This table collects calculated shear modulus, effective hole mass, formation energy and Debye temperature for 9 crystals of space group Cm that contain sulfur. The calculations used PBEsol and were carried out in VASP.

| crystal | shear modulus (GPa) | hole mass (mₑ) | formation energy (eV/atom) | elastic Debye temperature (K) |
|---|---|---|---|---|
| Ag2HgSiTe3S | 12 | 0.14 | −0.126 | 149.2 |
| Cd4Te3S | 14 | 0.15 | −0.407 | 166.9 |
| Cd4Te2SeS | 15 | 0.17 | −0.451 | 174.3 |
| Cd4TeS3 | 16 | 0.22 | −0.525 | 194.5 |
| Mg2Zn4Te3S3 | 21 | 0.32 | −0.699 | 249.4 |
| ZnIn2SeS3 | 22 | 0.37 | −0.616 | 250.2 |
| Ga4Te2SeS3 | 19 | 0.50 | −0.542 | 227.3 |
| Y2Tl2TeS3 | 25 | 0.54 | −1.377 | 220.2 |
| Mg2BeCdS4 | 22 | 0.62 | −1.072 | 329.6 |

As a rule, the formation energy falls as the effective hole mass rises, although individual crystals deviate. One exception is Ga4Te2SeS3 compared with Mg2Zn4Te3S3. Its effective hole mass of 0.50 mₑ exceeds the 0.32 mₑ of Mg2Zn4Te3S3, while its formation energy of −0.542 eV/atom is higher than the −0.699 eV/atom of Mg2Zn4Te3S3. The effective hole mass ranges from 0.14 mₑ for Ag2HgSiTe3S to 0.62 mₑ for Mg2BeCdS4.

These calculations do not establish that every crystal listed can be made. Some are known only on paper.